**Crystals of space group Pa-3: shear modulus, minimum optical phonon frequency and bulk modulus**

What follows is a table of 8 crystals of space group Pa-3 together with their shear modulus, minimum optical phonon frequency and bulk modulus. The values are not measured but calculated, using MACE-MPA-0 as implemented in MACE.

| crystal | shear modulus (GPa) | min. optical phonon at Γ (cm⁻¹) | bulk modulus (GPa) |
|---|---|---|---|
| MoP2 | 12.36 | −154.7 | 120.7 |
| ZrS2O6 | 17.07 | 57.6 | 63.1 |
| HfS2O6 | 18.89 | 54.8 | 56.4 |
| PdTe2 | 22.69 | 41.9 | 57.1 |
| SnP2 | 35.85 | 58.7 | 57.2 |
| CoSb2 | 37.70 | 66.8 | 98.7 |
| PtSb2 | 47.12 | 63.9 | 92.8 |
| PtAs2 | 71.36 | 98.9 | 141.4 |

The highest shear modulus in the table belongs to PtAs2 and the lowest to MoP2, the two values being 71.36 GPa and 12.36 GPa. The minimum optical phonon frequency and the shear modulus tend to go together: where the minimum optical phonon frequency is higher, the shear modulus is mostly higher as well. The tendency does not hold everywhere. Compared with PdTe2, ZrS2O6 has the higher minimum optical phonon frequency (57.6 cm⁻¹ against 41.9 cm⁻¹) but a shear modulus that is lower, 17.07 GPa against 22.69 GPa.

Negative values in the phonon table are to be read as imaginary frequencies, which signal that the structure in this form does not correspond to a stable arrangement.